Table of volume per atom, formation energy and density of states near the Fermi level for crystals of four elements

Below are calculated values of volume per atom, formation energy and density of states near the Fermi level for 8 crystals of four elements. The calculations used PBEsol in VASP 6.6.1. The mean atomic mass is given for reference. It follows from the formula alone.

```
crystal      structure  volume per atom (Å³)  formation energy (eV/atom)  DOS within 0.2 eV of the Fermi level (states/eV per atom)  mean atomic mass (u)
MgReBiSb        I4/mmm                 22.19                        0.38                                                      0.783                   135
InCoNi2Sb         P3m1                 15.08                       -0.06                                                      0.760                    83
Sc2InB2N5         Immm                  9.82                       -0.16                                                      0.116                    30
Mn2GaCo4Sn        R-3m                 12.01                       -0.18                                                      0.442                    67
Mn2GaCo4Ge        R-3m                 11.22                       -0.28                                                      0.408                    61
LiGaCuAu         F-43m                 13.78                       -0.30                                                      0.262                    84
Zr2Ni2Si3Ge         Pm                 15.04                       -0.48                                                      0.559                    57
KAgWCl6          F-43m                 23.78                       -0.89                                                      0.784                    60
```

The density of states near the Fermi level is highest for KAgWCl6, with 0.784 states/eV per atom. It is lowest for Sc2InB2N5, with 0.116 states/eV per atom. In this table, the volume per atom tends to be larger where the density of states near the Fermi level is higher. Compare Mn2GaCo4Sn with LiGaCuAu. The density of states near the Fermi level of Mn2GaCo4Sn is higher, at 0.442 states/eV per atom versus 0.262 states/eV per atom. Its volume per atom, at 12.01 Å³ versus 13.78 Å³, is smaller all the same. The mean density of states near the Fermi level is 0.371 states/eV per atom for the 3 crystals that contain gallium. It is 0.600 states/eV per atom for the remaining ones.